Values of minimum direct gap and ionisation energy were computed with r2SCAN in VASP 6.6.1 for 6 films that contain phosphorus. They are listed below. The crystal structures had been relaxed with PBE before these calculations.

```
crystal	crystal structure	film	minimum direct gap (eV)	ionisation energy (eV)
AlPO4(001)	P2_1	9.0 Å	4.375	8.20
Al2InP3(100)	Cmc2_1	17.9 Å	2.395	5.89
Al2AsP(11-20)	P3m1	9.9 Å	2.151	5.84
AlInP2(11-20)	R3m	6.1 Å	0.885	5.65
AlIn4P5(11-20)	R3m	8.3 Å	1.756	5.60
BaZnPF(100)	P4/nmm	8.3 Å	1.506	3.93
```

The minimum direct gap is largest for AlPO4(001) (4.375 eV) and smallest for AlInP2(11-20) (0.885 eV). Crystals with a larger minimum direct gap mostly also have a higher ionisation energy. The trend is broken by AlIn4P5(11-20) and AlInP2(11-20). With 1.756 eV, AlIn4P5(11-20) has a larger minimum direct gap than AlInP2(11-20) with 0.885 eV, but the ionisation energy of AlIn4P5(11-20) (5.60 eV) is lower than that of AlInP2(11-20) (5.65 eV). The 3 crystals that contain indium have a mean minimum direct gap of 1.679 eV. For the others, the mean is 2.677 eV.